Crystals of space group I4mm that contain lead, calculated lattice parameter a, band gap, density and formation energy

For 11 crystals of space group I4mm that contain lead, the lattice parameter a, band gap, density and formation energy were calculated with PBE in the unnamed plane-wave code and are given in the table.

| crystal | a (Å) | band gap (eV) | density (g/cm³) | formation energy (eV/atom) |
|---|---|---|---|---|
| MgCdSn2PbS5 | 4.0778 | 0.000 | 5.232 | -0.62 |
| Sn4PbTe4Se | 4.5176 | 0.200 | 6.449 | -0.32 |
| ZnCdSn2PbS5 | 4.0911 | 0.000 | 5.546 | -0.45 |
| ZrSnPb2O6 | 5.8854 | 2.381 | 8.222 | -1.92 |
| NbAlPb2O6 | 5.5945 | 2.598 | 8.452 | -2.12 |
| HfTiPb2O6 | 5.6970 | 2.336 | 8.824 | -2.39 |
| LaNi2SiPb | 4.2965 | 0.000 | 8.363 | -0.48 |
| BaTi2PbO6 | 5.4855 | 2.174 | 6.277 | -2.71 |
| LaNi2SnPb | 4.5546 | 0.000 | 8.783 | -0.35 |
| CdHgSn2PbS5 | 4.0719 | 0.000 | 6.314 | -0.37 |
| ZrTiPb2O6 | 5.6235 | 2.391 | 7.402 | -2.38 |

Where the lattice parameter a is larger, the band gap is mostly larger too. An exception: ZrSnPb2O6, with lattice parameter a 5.8854 Å, has a band gap of 2.381 eV, while NbAlPb2O6, with lattice parameter a 5.5945 Å, has 2.598 eV. So ZrSnPb2O6 has the larger lattice parameter a, but its band gap is smaller. For the 5 crystals that contain oxygen, the mean band gap is 2.376 eV, against 0.033 eV for the others.

Measured band gaps are usually larger than those calculated with PBE.